**Effective electron mass, band gap and effective hole mass for a set of crystals of four elements**

We calculated the effective electron mass, band gap and effective hole mass of 8 crystals of four elements with PBE+D3, using Quantum ESPRESSO. The results are collected in the table. The calculations used structures that had first been relaxed with PBEsol. The mean atomic mass in the table is not a result of the calculations. It follows directly from the formula.

| crystal | structure | electron mass (mₑ) | band gap (eV) | mean atomic mass (u) | hole mass (mₑ) |
|---|---|---|---|---|---|
| Al2GaIn2N5 | R3m | 0.13 | 0.758 | 42.3 | 0.449 |
| Al3In4As4P3 | R3m | 0.06 | 0.497 | 66.6 | 0.160 |
| Zn3Cd2Se2S3 | R3m | 0.12 | 0.850 | 67.5 | 0.355 |
| Cd6TeSe3S2 | P31m | 0.08 | 0.819 | 91.9 | 0.234 |
| AlGaAsP | Pmm2 | 0.31 | 1.252 | 50.7 | 0.218 |
| Zn2SiGeN4 | Pc | 0.26 | 2.737 | 35.9 | 1.075 |
| NaAgBrCl | R3m | 0.30 | 2.267 | 61.6 | 1.141 |
| Zn3Be2Se2S3 | R3m | 0.22 | 2.110 | 46.8 | 0.465 |

Crystals with a larger effective electron mass mostly have a larger band gap as well. Compare AlGaAsP with Zn2SiGeN4. The effective electron mass of AlGaAsP is larger (0.31 mₑ against 0.26 mₑ), while its band gap is smaller (1.252 eV against 2.737 eV), contrary to the tendency. No crystal in the table exceeds the effective electron mass of AlGaAsP, which is 0.31 mₑ, and none falls below that of Al3In4As4P3, which is 0.06 mₑ. With PBE+D3, calculated band gaps usually come out smaller than the measured values.